# Density of states near the Fermi level and degree of spin polarisation near the Fermi level across crystals that contain cobalt

This section reports the density of states near the Fermi level and degree of spin polarisation near the Fermi level of 11 crystals that contain cobalt. The values were computed at the PBE level using Quantum ESPRESSO.

| crystal | DOS within 0.2 eV of the Fermi level (states/eV per atom) | degree of spin polarisation (%) |
|---|---|---|
| Co5Ru (P2/m) | 1.3 | 51.8 |
| Co3Ni4Ag (P2/m) | 1.3 | 76.3 |
| Fe2Co3Pt2 (I4/mmm) | 1.1 | 68.0 |
| Co3NiCu (Imm2) | 1.0 | 68.3 |
| BaCoNiAs2 (I-4m2) | 0.9 | 14.2 |
| Al2CoCuRu2 (Cmmm) | 0.8 | 23.8 |
| Fe2CoNiPd2 (Amm2) | 0.8 | 63.6 |
| MnFe3Co2 (P4/mmm) | 0.8 | 21.9 |
| CoCu3N (R3m) | 0.7 | 18.7 |
| La2CoCuSb4 (P-4m2) | 0.7 | 38.0 |
| AlCoRuSn (P4mm) | 0.4 | 0.9 |

A higher degree of spin polarisation near the Fermi level usually goes together with a higher density of states near the Fermi level in this table. La2CoCuSb4 and BaCoNiAs2 run against this tendency. La2CoCuSb4 has the higher degree of spin polarisation near the Fermi level (38.0 % against 14.2 %), yet its density of states near the Fermi level is lower (0.7 states/eV per atom against 0.9 states/eV per atom).